For 10 crystals that contain magnesium we have calculated the maximum atomic spin moments with PBE, using Quantum ESPRESSO 7.5, and the results are collected in the following table. The crystal structures had been relaxed beforehand with another method, PBEsol. One column stands apart: the mean atomic mass is fixed by the formula and is not a result of the calculations.

```
crystal,structure,max. spin moment of an atom (μB),mean atomic mass (u)
MgVAs,Fmm2,0.93,50.06
MgCuF4,Cmmm,0.75,27.31
MgZn2CuO4,P3m1,0.25,35.33
MgFeO2,C2/m,3.32,28.04
MgMn4S6,R-3,3.21,39.67
Ca2MgOsO6,Fm-3m,0.81,39.07
Mg3CuS4,P-6m2,0.00,33.09
MgCoF4,Cmmm,2.57,26.54
Sr4MgTi3O10,I4/mmm,0.38,37.69
Mg2VBiN4,I-4m2,0.96,45.57
```

Between the maximum atomic spin moment and the mean atomic mass no clear relation can be seen in this table. The maximum atomic spin moment spans a range from 0.00 μB for Mg3CuS4 up to 3.32 μB for MgFeO2.